I calculated the mean nearest-neighbour distance, bulk modulus and band gap of 9 crystals that contain magnesium with r2SCAN+D3(BJ) in GPAW, and the table below lists the results. Unlike the other columns, the mean atomic mass needs no calculation, since the formula fixes it.

<table>
<tr><th>crystal</th><th>structure</th><th>mean atomic mass (u)</th><th>mean nearest-neighbour distance (Å)</th><th>bulk modulus (GPa)</th><th>band gap (eV)</th></tr>
<tr><td>Mg3HgSe2S2</td><td>P3m1</td><td>61.9</td><td>2.50</td><td>55.70</td><td>1.69</td></tr>
<tr><td>LiMg2Ag</td><td>Heusler</td><td>40.9</td><td>2.85</td><td>51.57</td><td>0.00</td></tr>
<tr><td>LiMg2Hg</td><td>Heusler</td><td>64.0</td><td>2.89</td><td>51.22</td><td>0.00</td></tr>
<tr><td>Mg2Sn</td><td>antifluorite</td><td>55.8</td><td>2.91</td><td>48.47</td><td>0.26</td></tr>
<tr><td>Mg2Pb</td><td>antifluorite</td><td>85.3</td><td>2.94</td><td>44.66</td><td>0.29</td></tr>
<tr><td>Li3Mg5</td><td>Im-3m</td><td>17.8</td><td>2.98</td><td>31.75</td><td>0.00</td></tr>
<tr><td>LiMg</td><td>CsCl type</td><td>15.6</td><td>2.94</td><td>27.55</td><td>0.00</td></tr>
<tr><td>MgCl2</td><td>CdI2 type</td><td>31.7</td><td>2.50</td><td>25.37</td><td>6.42</td></tr>
<tr><td>Mg3ICl5</td><td>P31m</td><td>41.9</td><td>2.53</td><td>20.00</td><td>5.52</td></tr>
</table>

There is a tendency for the mean nearest-neighbour distance to be smaller in crystals whose band gap is larger, but it does not hold for every pair. An exception I find is Mg2Pb, whose band gap (0.29 eV) is larger than that of LiMg2Ag (0.00 eV) while its mean nearest-neighbour distance (2.94 Å) is larger than that of LiMg2Ag (2.85 Å). The 4 crystals that contain lithium have a mean band gap of 0.00 eV, the others one of 2.84 eV.